I've put the Young's modulus and transverse speed of sound of 17 crystals of four elements into the table below. The figures come from PBEsol calculations run in the unnamed code. The mean atomic mass isn't a calculated result, of course: it follows directly from the formula.

```
crystal	structure	mean atomic mass (u)	Young's modulus (GPa)	transverse speed of sound (km/s)
La4Pt4Bi3Sb	P-43m	173.7	95	1.82
Al2Ga4AsP5	Pmm2	46.9	122	3.60
Mg2Si2AsP3	C2	34.1	80	3.39
TiCo3Rh3Mo	P4mm	78.7	391	3.85
Mg2SiGeO6	R3	24.5	276	5.02
MgTi2PbO6	Pmm2	42.3	62	2.05
AlIn3P3N	P3m1	59.8	90	2.72
TaNbRuC	P-6m2	96.7	264	2.88
Ti4Pt4SiGe3	P-43m	101.5	177	2.60
ZrHfNb2N4	P-6m2	63.9	432	4.21
Zn5Hg2Te6S	R3m	109.0	52	1.75
Zr4PdPt3Ge4	P-43m	112.3	167	2.55
Ta2NbSiC4	P3m1	66.4	206	3.01
TaNbV2C4	P4/mmm	53.0	531	4.97
Sc3Al2InN6	Cm	32.3	349	5.25
Al3NiAgIr	P4mm	73.3	180	2.78
Al4Ga2Sb3P3	Pm	58.8	92	3.02
```

There is a general tendency for the transverse speed of sound to be higher where the Young's modulus is higher. Ti4Pt4SiGe3 goes against this: its Young's modulus is higher than that of Mg2Si2AsP3 (177 GPa against 80 GPa), yet its transverse speed of sound is lower (2.60 km/s against 3.39 km/s). The Young's modulus is highest for TaNbV2C4, at 531 GPa, and lowest for Zn5Hg2Te6S, at 52 GPa.